This page collects calculated maximum gap near the Fermi level and maximum atomic spin moment for 17 point defects in crystals that contain lithium. The calculations used LDA as implemented in GPAW. The crystal structures were relaxed beforehand with PBE.

| crystal | crystal structure | defect | max. gap near the Fermi level (eV) | max. spin moment of an atom (μB) |
|---|---|---|---|---|
| LiPF6 | R-3 | Ge-doped, +3% biaxial strain in the (0001) plane, cell of 32 atoms | 6.5 | 0.09 |
| Li6MoGeO8 | P2 | Mo-on-Li antisite (site 5 of 6), cell of 32 atoms | 0.7 | 0.61 |
| Li2TaNbO6 | R3 | Sn-doped, cell of 40 atoms | 3.4 | 0.06 |
| NaLiNb2O6 | R3 | 25% Ti | 2.9 | 0.11 |
| LiTaNbAgO6 | C2 | Nb interstitial, cell of 31 atoms | 1.1 | 0.36 |
| LiBiF6 | R-3 | Hf-doped, cell of 32 atoms | 4.7 | 0.11 |
| Li3N | P6/mmm | Li vacancy (2-fold site), +1% biaxial strain in the (0001) plane, cell of 31 atoms | 1.1 | 0.14 |
| Li4IN | R-3m | 25% Ni | 0.8 | 0.72 |
| Li2MnCl4 | I4/mmm | Li-on-Mn antisite, cell of 28 atoms | 1.3 | 4.20 |
| LiH2N | I-4 | Li vacancy (14-fold site), cell of 31 atoms | 2.7 | 0.10 |
| LiMnF3 | P6_322 | Cu interstitial, cell of 31 atoms | 0.8 | 4.45 |
| Li2GeTeO6 | R3 | Te vacancy, cell of 39 atoms | 1.3 | 0.45 |
| LiYO2 | P2_1/c | Li-on-Y antisite, cell of 32 atoms | 4.1 | 0.20 |
| Cs2LiCl3 | Cmcm | Te-doped, cell of 24 atoms | 2.9 | 0.35 |
| LiF | rock salt | Li vacancy, cell of 31 atoms | 8.6 | 0.06 |
| Na2LiF3 | P-3m1 | Li vacancy, cell of 23 atoms | 6.3 | 0.11 |
| Li5PCl2 | P2/m | Mg-doped, cell of 32 atoms | 0.8 | 0.11 |

Of all entries, the Li vacancy in LiF reaches the largest maximum gap near the Fermi level with 8.6 eV, while the Mo-on-Li antisite in Li6MoGeO8 stays at 0.7 eV, the smallest value listed. Crystals with a larger maximum gap near the Fermi level mostly have a smaller maximum atomic spin moment. An exception appears with the Li-on-Mn antisite in Li2MnCl4, whose maximum gap near the Fermi level of 1.3 eV exceeds that of Mg-doped Li5PCl2 (0.8 eV). Its maximum atomic spin moment, 4.20 μB, is nevertheless larger than that of Mg-doped Li5PCl2, 0.11 μB.